Calculated outward shift of the neighbours and maximum shift of a host atom of scandium vacancies

Listed here are 13 scandium vacancies together with their outward shift of the neighbours and maximum shift of a host atom, each calculated with SevenNet-0 in SevenNet 0.13.0.

| crystal | crystal structure | defect | mean outward shift of neighbours (Å) | max. shift of a host atom (Å) |
|---|---|---|---|---|
| ScInS3 | P6_3/mmc | Sc vacancy, cell of 29 atoms | 0.0 | 0.103 |
| ScAs | rock salt | Sc vacancy, cell of 31 atoms | 0.0 | 0.090 |
| ScAlIn2O6 | P-6m2 | Sc vacancy, cell of 39 atoms | 0.1 | 0.253 |
| ScAl2GaO6 | R3 | Sc vacancy, cell of 39 atoms | 0.1 | 0.213 |
| Sc5N4 | R-3m | Sc vacancy (site 1 of 3), cell of 35 atoms | 0.1 | 0.127 |
| YSc2Al2N5 | R3m | Sc vacancy (site 2 of 2), cell of 39 atoms | 0.1 | 0.158 |
| Sc4In3N7 | R3m | Sc vacancy (site 3 of 4), cell of 41 atoms | 0.2 | 0.177 |
| LuScB2O6 | R-3 | Sc vacancy, cell of 39 atoms | 0.2 | 0.191 |
| YSc4In2N7 | Cm | Sc vacancy (site 4 of 4), cell of 27 atoms | 0.2 | 0.219 |
| Sc2AlBiO6 | R3 | Sc vacancy (site 1 of 2), cell of 39 atoms | 0.2 | 0.611 |
| YScInN3 | Imm2 | Sc vacancy, cell of 29 atoms | 0.2 | 0.280 |
| Sc2TiSiO7 | Cm | Sc vacancy, cell of 32 atoms | 0.2 | 0.588 |
| MgScGaO4 | R3m | Sc vacancy, cell of 27 atoms | 0.3 | 0.481 |

The maximum shift of a host atom ranges from 0.090 Å for the Sc vacancy in ScAs to 0.611 Å for the Sc vacancy in Sc2AlBiO6. A larger outward shift of the neighbours generally goes together with a larger maximum shift of a host atom in this table.

Comparing the Sc vacancy in Sc4In3N7 with the Sc vacancy in ScAlIn2O6 gives a counterexample. The outward shift of the neighbours is larger for the Sc vacancy in Sc4In3N7 (0.2 Å against 0.1 Å), while the maximum shift of a host atom is smaller (0.177 Å against 0.253 Å). Taking the 6 crystals that contain oxygen as a group gives a mean maximum shift of a host atom of 0.390 Å, compared with 0.165 Å for the rest of the table.